### Crystals that contain indium: volume per atom and density

The table lists the volume per atom and density of 12 crystals that contain indium, calculated with PBE in VASP. The column for mean atomic mass is derived from the formula, not from the calculations.

| crystal | structure | volume per atom (Å³) | density (g/cm³) | mean atomic mass (u) |
|---|---|---|---|---|
| InOs | R-3m | 17.4 | 14.56 | 153 |
| InBi3O | I4mm | 28.4 | 8.86 | 152 |
| In3Mo3Te | P4/mmm | 24.5 | 7.34 | 109 |
| InAs2 | P6/mmm | 22.5 | 6.50 | 88 |
| In3P | I4/mmm | 24.6 | 6.34 | 94 |
| In2CdO2 | Ibam | 20.1 | 6.18 | 75 |
| In4BiSb3 | Amm2 | 37.4 | 5.73 | 129 |
| InP | P4_322 | 21.3 | 5.68 | 73 |
| In3F2 | R-3c | 22.5 | 5.64 | 76 |
| Ga3InAs4 | I-42m | 25.2 | 5.13 | 78 |
| Ga5InP6 | P4/mmm | 18.0 | 5.00 | 54 |
| AlIn2B2As | P-6m2 | 30.3 | 3.23 | 59 |

Across the table, the density spans from 3.23 g/cm³ for AlIn2B2As up to 14.56 g/cm³ for InOs. In most cases, the crystals with the higher density also have the higher mean atomic mass.

A departure from this pattern appears for InAs2 and In4BiSb3. The density is higher for InAs2 (6.50 g/cm³) than for In4BiSb3 (5.73 g/cm³), yet the mean atomic mass is lower for InAs2 (88 u) than for In4BiSb3 (129 u). The comparison of In4BiSb3 and InAs2 shows that atomic mass alone does not set the density. In4BiSb3 has the heavier atoms but also the larger volume per atom, at 37.4 Å³ against 22.5 Å³. Since density is mean atomic mass over volume per atom, the difference in volume decides the outcome. In4BiSb3 and InP match closely in density (5.73 g/cm³, 5.68 g/cm³) but not in mean atomic mass (129 u, 73 u).